### Films with (10-10) faces: minimum direct gap, electron affinity and ionisation energy

We calculated the minimum direct gap, electron affinity and ionisation energy of 16 films with (10-10) faces with PBE in GPAW, and the table summarizes the results. We took the structures as relaxed with PBEsol and did not relax them again.

```
crystal,crystal structure,film,minimum direct gap (eV),electron affinity (eV),ionisation energy (eV)
WTeO6(10-10),R-3,4.4 Å,1.004,7.55,8.554
LiAuF6(10-10),R-3,4.3 Å,0.272,7.14,7.412
GaInS3(10-10),R32,7.4 Å,1.502,4.79,6.274
ZnO(10-10),wurtzite,11.2 Å,0.913,4.86,5.778
AlN(10-10),wurtzite,5.4 Å,2.705,3.09,5.686
CdSe(10-10),–,"11 Å, Se at the surface",1.236,4.44,5.681
Mg2ZnO3(10-10),P-3m1,5.2 Å,1.297,4.36,5.656
ZnSe(10-10),wurtzite,13.8 Å,1.721,3.93,5.652
Zn2CdSe3(10-10),P6_3mc,10.6 Å,1.415,4.13,5.548
CdTe(10-10),wurtzite,11.9 Å,1.353,3.90,5.253
Al3In3SbAs3P2(10-10),P31m,6.2 Å,1.206,4.28,5.171
Ga3Sb2P(10-10),–,"11 Å, P at the surface",0.415,4.49,4.901
SiC(10-10),wurtzite,"13.3 Å, H-capped",2.986,2.14,4.843
Ga3Sb2As(10-10),–,"11 Å, As at the surface",0.606,4.16,4.767
Ge(10-10),P6_3/mmc,"10.4 Å, H-capped",0.830,3.37,4.187
Sc2AlN3(10-10),P-3m1,10.7 Å,1.039,2.95,3.903
```

The ionisation energy and the electron affinity tend to go together in this table: a higher ionisation energy usually comes with a larger electron affinity. The trend does not hold for AlN(10-10) and Ga3Sb2P(10-10). The ionisation energy is 5.686 eV for AlN(10-10) and 4.901 eV for Ga3Sb2P(10-10), while the electron affinity is 3.09 eV and 4.49 eV respectively, so the electron affinity of AlN(10-10) is smaller. Looking at the electron affinity column, the largest value is 7.55 eV for WTeO6(10-10) and the smallest is 2.14 eV for SiC(10-10). If we separate out the 3 crystals that contain oxygen, their mean electron affinity comes to 5.59 eV, against 4.06 eV for the rest.